Comparing maximum atomic spin moment and substitution energy across point defects in crystals that contain oxygen

For 17 point defects in crystals that contain oxygen, the maximum atomic spin moment and substitution energy were calculated with PBEsol. The calculations were done in ABINIT. The table shows the results.

```json
[
  {"crystal": "SnSiO4", "crystal structure": "P-42_1m", "defect": "Nb-doped, cell of 24 atoms", "max. spin moment of an atom (μB)": 0.572, "substitution energy (eV)": -2.475},
  {"crystal": "IrWO4", "crystal structure": "Cmmm", "defect": "Cr-doped, cell of 24 atoms", "max. spin moment of an atom (μB)": 2.228, "substitution energy (eV)": -0.199},
  {"crystal": "InGaZnO4", "crystal structure": "R3m", "defect": "Hg-doped, cell of 28 atoms", "max. spin moment of an atom (μB)": 0.184, "substitution energy (eV)": 5.580},
  {"crystal": "Li2TaSbO6", "crystal structure": "R3", "defect": "Ti-doped, cell of 40 atoms", "max. spin moment of an atom (μB)": 0.129, "substitution energy (eV)": 2.420},
  {"crystal": "Al2O3", "crystal structure": "R-3c", "defect": "Pb-doped, cell of 40 atoms", "max. spin moment of an atom (μB)": 0.253, "substitution energy (eV)": 8.472},
  {"crystal": "SiCO4", "crystal structure": "C222_1", "defect": "B-doped, cell of 24 atoms", "max. spin moment of an atom (μB)": 0.158, "substitution energy (eV)": -1.830},
  {"crystal": "SrCrO4", "crystal structure": "P2_1/c", "defect": "Y-doped, cell of 24 atoms", "max. spin moment of an atom (μB)": 0.459, "substitution energy (eV)": -0.661},
  {"crystal": "Al3GaO6", "crystal structure": "Cm", "defect": "P-doped, cell of 30 atoms", "max. spin moment of an atom (μB)": 0.296, "substitution energy (eV)": 6.906},
  {"crystal": "AlGa2InO6", "crystal structure": "R3", "defect": "Pb-doped, cell of 40 atoms", "max. spin moment of an atom (μB)": 0.208, "substitution energy (eV)": 6.904},
  {"crystal": "HfO2", "crystal structure": "P4_2/nmc", "defect": "Cu-doped, cell of 24 atoms", "max. spin moment of an atom (μB)": 0.983, "substitution energy (eV)": 11.961},
  {"crystal": "LiInO2", "crystal structure": "R-3m", "defect": "N-doped, cell of 28 atoms", "max. spin moment of an atom (μB)": 0.600, "substitution energy (eV)": 4.962},
  {"crystal": "Zn2Al3GaO8", "crystal structure": "R-3m", "defect": "N-doped, cell of 28 atoms", "max. spin moment of an atom (μB)": 0.514, "substitution energy (eV)": 5.251},
  {"crystal": "HfSiO4", "crystal structure": "I4_1/amd", "defect": "Nb-doped, cell of 36 atoms", "max. spin moment of an atom (μB)": 0.690, "substitution energy (eV)": 4.093},
  {"crystal": "Ba2ZrO4", "crystal structure": "I4/mmm", "defect": "Sb-doped, cell of 35 atoms", "max. spin moment of an atom (μB)": 0.254, "substitution energy (eV)": 7.024},
  {"crystal": "Li2SiO3", "crystal structure": "Cmc2_1", "defect": "In-doped, cell of 36 atoms", "max. spin moment of an atom (μB)": 0.269, "substitution energy (eV)": 7.524},
  {"crystal": "Sc2GaInO6", "crystal structure": "R3", "defect": "Pb-doped, cell of 40 atoms", "max. spin moment of an atom (μB)": 0.212, "substitution energy (eV)": 3.370},
  {"crystal": "LiTaO3", "crystal structure": "R3c", "defect": "Zr-doped, cell of 40 atoms", "max. spin moment of an atom (μB)": 0.072, "substitution energy (eV)": 1.571}
]
```

Knowing the maximum atomic spin moment of a crystal in this table does not help much to guess its substitution energy. The maximum atomic spin moment ranges from 0.072 μB for Zr-doped LiTaO3 to 2.228 μB for Cr-doped IrWO4.

Two conditions apply to the defects. They are neutral. Their energies are taken relative to the pure elements, with which atoms are exchanged.